### Lattice parameters a of crystals of space group P-6 that contain nitrogen

This table gives calculated values of lattice parameters a for 7 crystals of space group P-6 that contain nitrogen. The calculations were done with PET-OMat-S+D3(BJ) in UPET. Unlike the other columns, the mean atomic mass is simply worked out from the formula of each crystal.

```
crystal,a (Å),mean atomic mass (u)
Ti3Si3N8,8.02,24
Hf3Ge3N8,8.52,62
Hf3Si3N8,8.30,52
Zr3Si3N8,8.32,34
Sr6AlInN6,7.67,54
Ge3Sn3N8,8.41,49
V3In3N8,8.53,44
```

Sorting the table by lattice parameter a does not put the mean atomic mass into any recognisable order. Two crystals can share nearly the same lattice parameter a and still differ in mean atomic mass: Hf3Ge3N8 has 8.52 Å and 62 u, while V3In3N8 has 8.53 Å and 44 u.